Computed density and band gap across crystals that contain barium

This table summarizes density and band gap of 13 crystals that contain barium, as computed at the PBEsol level with the unnamed plane-wave code.

| crystal | structure | density (g/cm³) | band gap (eV) |
|---|---|---|---|
| BaMg2N2 | I4/mcm | 4.1 | 1.29 |
| BaMgPF | P4/nmm | 4.1 | 1.68 |
| BaTiB2O6 | R-3 | 4.2 | 2.61 |
| BaSi3 | P4mm | 4.3 | 0.00 |
| BaH2 | P6_3/mmc | 4.8 | 1.69 |
| BaMgSbF | P4/nmm | 5.0 | 1.16 |
| BaAg2GeS4 | I-42m | 5.1 | 0.48 |
| BaO | zinc blende | 5.1 | 2.27 |
| BaPdS2 | Cmcm | 5.2 | 0.18 |
| BaS | P4/nmm | 5.2 | 1.59 |
| BaSr3Ti4O12 | P4/mmm | 5.4 | 1.83 |
| BaCd2P2 | P-3m1 | 5.7 | 0.77 |
| BaTe | Pmm2 | 6.1 | 0.64 |

Across these crystals, density does not follow band gap in any evident way. On average, density is 4.4 g/cm³ for the 3 crystals that contain magnesium and 5.1 g/cm³ for the rest.

As is common for PBEsol, the calculated band gaps are usually smaller than measured ones.